For 17 crystals of the NiAs type, the table gives the volume per atom, lattice parameter c and formation energy as calculated with LAK. The calculations were run in VASP.

```
crystal  volume per atom (Å³)  c (Å)  formation energy (eV/atom)
GeTe                     29.1  7.412                        0.17
GeSn                     26.1  6.835                        0.43
ZrTe                     25.0  7.975                       −0.78
TiSn                     23.2  6.698                        0.00
PdSb                     22.2  5.825                       −0.34
PtSb                     21.9  5.624                       −0.40
GaAs                     19.9  6.291                        0.11
AlAs                     18.3  5.849                       −0.16
ZrS                      18.3  7.150                       −1.65
MoAs                     16.6  6.764                       −0.17
AlP                      15.9  5.667                       −0.35
MoP                      14.8  6.444                       −0.57
InN                      13.4  5.689                        0.21
TaC                      12.0  5.554                       −0.33
MoC                      10.7  5.724                        0.06
MoN                      10.3  5.731                       −0.39
GaN                       9.8  5.061                       −0.04
```

In this table, the formation energy and the volume per atom show no clear relation to each other.